The table below lists the band gap, Young's modulus and bulk modulus of 11 crystals that contain gallium, all calculated with WC in SIESTA 5.4.2. Measured band gaps are usually larger than those that WC predicts.

| crystal | band gap (eV) | Young's modulus (GPa) | bulk modulus (GPa) |
|---|---|---|---|
| Y2GaN3 (I4/mmm) | 0.60 | 261.74 | 161.0 |
| GaP (zinc blende) | 1.53 | 132.88 | 84.5 |
| Ga2AsP (P3m1) | 0.86 | 115.86 | 75.8 |
| Al3Ga (Cmmm) | 0.00 | 60.44 | 75.5 |
| Ga4As3P (P-43m) | 0.63 | 109.22 | 70.6 |
| AlGa2 (fluorite) | 0.00 | 8.89 | 59.6 |
| GaCuTe2 (I-42d) | 0.30 | 66.64 | 55.5 |
| Ga4Sb3P (P-43m) | 0.00 | 82.87 | 55.3 |
| GaAlSb2 (P3m1) | 0.15 | 73.90 | 52.8 |
| GaAgTe2 (I-42d) | 0.24 | 42.52 | 52.0 |
| AlGaBi2 (P3m1) | 0.00 | 55.27 | 43.0 |

The Young's modulus ranges from 8.89 GPa for AlGa2 up to 261.74 GPa for Y2GaN3. Where the band gap is larger, the Young's modulus tends to be higher too. Compare GaAgTe2 with Ga4Sb3P. The band gap is larger for GaAgTe2, 0.24 eV against 0.00 eV, and still the Young's modulus of GaAgTe2 is lower: 42.52 GPa against 82.87 GPa. The mean Young's modulus reaches 49.62 GPa in the 4 crystals that contain aluminium and 115.96 GPa in the remaining crystals.